For 6 crystals that contain tungsten, we calculated the formation energy and density with r2SCAN, using VASP 6.6.1, and collect the results here. No calculation is needed for the mean atomic mass, which the formula fixes.

```
crystal              formation energy (eV/atom)  mean atomic mass (u)  density (g/cm³)
WSiGeO6 (P2)                            -2.0636                    42              4.4
VWSi (half-Heusler)                      0.5183                    88              8.6
Ta2W2Si7Ge (Pm)                         -0.2851                    83              9.8
W3Si4Ge2 (Cm)                           -0.1380                    90             10.7
WAs2 (C2/m)                             -0.0732                   111             10.8
Cu2Ir2W3Mo (Pm)                          0.0782                   145             16.7
```

Of all entries, Cu2Ir2W3Mo has the highest density, at 16.7 g/cm³, and WSiGeO6 the lowest, at 4.4 g/cm³. On the whole, entries whose density is higher also show a higher mean atomic mass.

Despite a density of 9.8 g/cm³, higher than the 8.6 g/cm³ of VWSi, Ta2W2Si7Ge has a mean atomic mass of 83 u, which is lower than the 88 u of VWSi. Despite heavier atoms, VWSi is less dense than Ta2W2Si7Ge. Each atom takes up 17.00 Å³, against 14.16 Å³, and that accounts for the difference.